The electron affinity, minimum direct gap and ionisation energy of films with (100) faces that contain nitrogen as calculated

Using GPAW 26.7.0 with PBE, the electron affinity, minimum direct gap and ionisation energy were calculated for 8 films with (100) faces that contain nitrogen, and the table below presents them side by side.

| crystal | crystal structure | film | electron affinity (eV) | minimum direct gap (eV) | ionisation energy (eV) |
|---|---|---|---|---|---|
| CsCSN(100) | – | 8 Å, S at the surface | 1.42 | 4.060 | 5.43 |
| Cs2SeC2SN2(100) | – | 8 Å, Se at the surface | 1.54 | 3.835 | 5.32 |
| Si2GeN4(100) | P2_1/m | 13.5 Å | 5.85 | 1.620 | 6.82 |
| Al3As2N(100) | I-4m2 | 3.8 Å | 3.90 | 0.981 | 4.88 |
| ZnSiN2(100) | Pna2_1 | 10.6 Å | 3.55 | 1.992 | 5.51 |
| Al5P4N(100) | Imm2 | 3.7 Å | 3.80 | 2.475 | 5.94 |
| Sc3AlIn2N6(100) | C2/m | 13.5 Å | 2.35 | 1.781 | 3.86 |
| Y2ScInN4(100) | I-4m2 | 12.0 Å | 2.52 | 1.158 | 3.68 |

The two ends of the table in minimum direct gap are CsCSN(100), with 4.060 eV, and Al3As2N(100), with 0.981 eV, the former having the largest minimum direct gap and the latter the smallest minimum direct gap. As a tendency, the crystals whose minimum direct gap is larger show a smaller electron affinity, even if a few do not fit. A counterexample is provided by Al5P4N(100), whose minimum direct gap of 2.475 eV is larger than the 1.781 eV of Sc3AlIn2N6(100), while its electron affinity (3.80 eV) is nevertheless larger than the 2.35 eV of Sc3AlIn2N6(100).